Surface energy and work function of films with (11-20) faces from calculation

Using Quantum ESPRESSO 7.5, we computed the surface energy and work function of 16 films with (11-20) faces at the PBE level. The results are listed in the table.

```
crystal         crystal structure    film  surface energy (J/m²)  work function (eV)
Nb2C(11-20)             CdI2 type   7.8 Å                    3.0                 3.4
HfNbC2(11-20)               P-6m2   6.4 Å                    3.3                 3.7
VN(11-20)                P6_3/mmc   5.5 Å                    2.7                 3.8
NbN(11-20)              NiAs type  10.4 Å                    2.5                 3.9
Mo2N(11-20)                  R-3m   4.4 Å                    2.6                 4.0
InHg(11-20)                  R-3m   5.6 Å                    0.3                 4.1
Al3Cu(11-20)                 R-3m   5.7 Å                    1.0                 4.2
RuMo(11-20)               WC type   5.5 Å                    2.7                 4.3
NiCu(11-20)                  R-3m   7.5 Å                    2.0                 4.4
CuAuSn2(11-20)              P-3m1   8.6 Å                    0.7                 4.4
Cu(11-20)                     hcp   7.7 Å                    1.6                 4.4
WMo2(11-20)                 P-3m1   4.5 Å                    2.8                 4.4
Ni3N(11-20)                P6_322   6.9 Å                    1.7                 4.6
SiC3(11-20)                   R3m   7.1 Å                    2.1                 5.0
NiHI(11-20)              P6_3/mmc   8.8 Å                    0.2                 5.2
MnCuSe2(11-20)               R-3m   3.7 Å                    0.2                 5.3
```

The work function ranges from 3.4 eV for Nb2C(11-20) to 5.3 eV for MnCuSe2(11-20). A larger work function is, for most of the crystals, accompanied by a lower surface energy. For SiC3(11-20) and InHg(11-20) the trend is reversed: SiC3(11-20) has the larger work function of the two (5.0 eV against 4.1 eV), while its surface energy is higher (2.1 J/m² against 0.3 J/m²).